We calculated the band gap and surface energy for 10 films that contain mercury, using PBE in VASP 6.6.1, and collected the results in the table that follows.

```
crystal            crystal structure    film  band gap (eV)  surface energy (J/m²)
ZnCdHgSe3(11-20)                P3m1   4.3 Å           1.69                   0.15
Zn2Hg2SeS3(11-20)               P3m1   8.2 Å           1.32                   0.17
ZnCd3HgTe5(11-20)                R3m   9.2 Å           1.20                   0.17
Cd2HgTe2Se(010)                 Imm2   6.9 Å           1.05                   0.19
CdHgTeSe(11-20)                  R3m   6.8 Å           1.05                   0.18
Zn2Hg3Te4Se(010)                  Cm   9.0 Å           0.88                   0.13
Mn2HgS3(100)                    Imm2   4.1 Å           0.21                   0.30
NaHg2(10-10)                  P6/mmm  13.5 Å           0.00                   0.37
HgPd2Pt(010)                    C2/m   7.3 Å           0.00                   1.16
NaHg(001)                       Cmcm   5.3 Å           0.00                   0.23
```

Looking across the table, a larger band gap tends to come with a lower surface energy. An exception is Zn2Hg2SeS3(11-20): its band gap is larger than that of Zn2Hg3Te4Se(010) (1.32 eV against 0.88 eV), yet its surface energy is higher (0.17 J/m² against 0.13 J/m²). If you split the table, the 5 crystals that contain selenium come to a mean surface energy of 0.16 J/m², and the rest to 0.45 J/m². HgPd2Pt(010) comes out with the highest surface energy in the table, 1.16 J/m², while Zn2Hg3Te4Se(010) has the lowest, 0.13 J/m².